Crystals of three elements: refractive index at 193 nm and density

We calculated the refractive index at 193 nm and density of 11 crystals of three elements with r2SCAN, using VASP. The results are shown in the table below.

| crystal | structure | refractive index at 193 nm | density (g/cm³) |
|---|---|---|---|
| Mg2PN3 | Cmc2_1 | 2.70 | 3.1 |
| Bi2TeO6 | Cmce | 2.43 | 8.8 |
| ZrHf2N2 | R3m | 2.38 | 11.3 |
| GaInS2 | I4/mcm | 1.83 | 4.5 |
| Al6As5N | P31m | 1.78 | 3.8 |
| AlCuTe2 | R3m | 1.50 | 5.2 |
| LiNbO3 | P4mm | 1.46 | 3.9 |
| W2Mo4Si3 | C2 | 1.40 | 8.7 |
| Al7InP8 | P-3m1 | 1.27 | 3.4 |
| Y3AlN | Pm-3m | 1.16 | 4.7 |
| Al7InAs8 | P-3m1 | 1.08 | 5.0 |

The crystal with the highest refractive index at 193 nm is Mg2PN3 (2.70), and the one with the lowest refractive index at 193 nm is Al7InAs8 (1.08). The density and the refractive index at 193 nm show no clear connection in these results.

For Bi2TeO6 the density is 8.8 g/cm³, and for W2Mo4Si3 it is 8.7 g/cm³, which is very close. The refractive index at 193 nm of the two is not close at all: 2.43 compared with 1.40. If we pick out the 5 crystals that contain aluminium, their mean refractive index at 193 nm comes to 1.36. The others have a mean refractive index at 193 nm of 2.03.